This entry lists 16 point defects in crystals that contain tantalum together with their change in volume per atom and density of states near the Fermi level, which I obtained from r2SCAN calculations in the unnamed code.

| crystal | crystal structure | defect | change in volume (%) | DOS within 0.4 eV of the Fermi level (states/eV per atom) |
|---|---|---|---|---|
| TaC | rock salt | 12.5% Al | -1.57 | 0.289 |
| Ta4AlC3 | P6_3/mmc | 12.5% Ti | -1.27 | 0.244 |
| TaCo3 | Cu3Au type | 12.5% W | -0.46 | 0.783 |
| TiTaSi2 | P-6m2 | Mo-doped, cell of 36 atoms | -0.39 | 0.464 |
| HfTa2C3 | Immm | N-doped, cell of 30 atoms | -0.23 | 0.262 |
| TiTaSi4 | F222 | Ni-doped, cell of 36 atoms | -0.05 | 0.320 |
| Ti3Ta3Al2C4 | P3m1 | Nb-doped, cell of 48 atoms | 0.24 | 0.328 |
| Ta2Si | I4/mcm | 12.5% As | 0.49 | 0.550 |
| TiTaNb2C4 | P2/m | Hf-doped, cell of 32 atoms | 0.73 | 0.318 |
| Ta6NbC7 | Immm | 8.33% Hf | 0.76 | 0.303 |
| TaSi4C5 | P3m1 | In-doped, cell of 70 atoms | 1.24 | 0.176 |
| TaSiC2 | R3m | Sb-doped, cell of 64 atoms | 1.27 | 0.297 |
| Ta5B6 | Cmmm | 8.33% N | 1.27 | 0.262 |
| Ta2AsP | Imm2 | 10% Hf | 1.29 | 0.234 |
| Ta2GaC | P6_3/mmc | Pb-doped, cell of 32 atoms | 1.79 | 0.361 |
| TaNb3Se8 | P2/m | Sb-doped, cell of 24 atoms | 3.75 | 0.452 |

Of all entries, Sb-doped TaNb3Se8 comes out with the largest change in volume per atom (3.75 %), while TaC with 12.5% Al has the smallest (-1.57 %). The change in volume per atom and the density of states near the Fermi level appear unrelated here. The 3 crystals that contain niobium have a mean change in volume per atom of 1.75 %, the others one of 0.28 %.